## Net spin moment per atom, degree of spin polarisation near the Fermi level and density of states near the Fermi level across crystals of space group I4mm

Here are the net spin moment per atom, degree of spin polarisation near the Fermi level and density of states near the Fermi level of 8 crystals of space group I4mm, as obtained from PBEsol calculations with VASP.

| crystal | net moment per atom (μB) | degree of spin polarisation (%) | DOS within 0.2 eV of the Fermi level (states/eV per atom) |
|---|---|---|---|
| KYIrO4 | 0.1 | 30 | 0.7 |
| Al4CoNiPt2 | 0.1 | 10 | 0.4 |
| CaVPbO4 | 0.1 | 82 | 0.3 |
| SrMnInO4 | 0.5 | 30 | 0.3 |
| PrBC | 0.6 | 87 | 2.5 |
| CaMn2AsP | 0.6 | 29 | 0.6 |
| GdInFeO4 | 1.4 | 70 | 0.3 |
| GdMn2AlAs | 2.2 | 18 | 0.7 |

Of these crystals, 4 contain oxygen. Their mean density of states near the Fermi level is 0.4 states/eV per atom, while the others have a mean of 1.1 states/eV per atom. For this set, knowing the net spin moment per atom tells you little about the density of states near the Fermi level.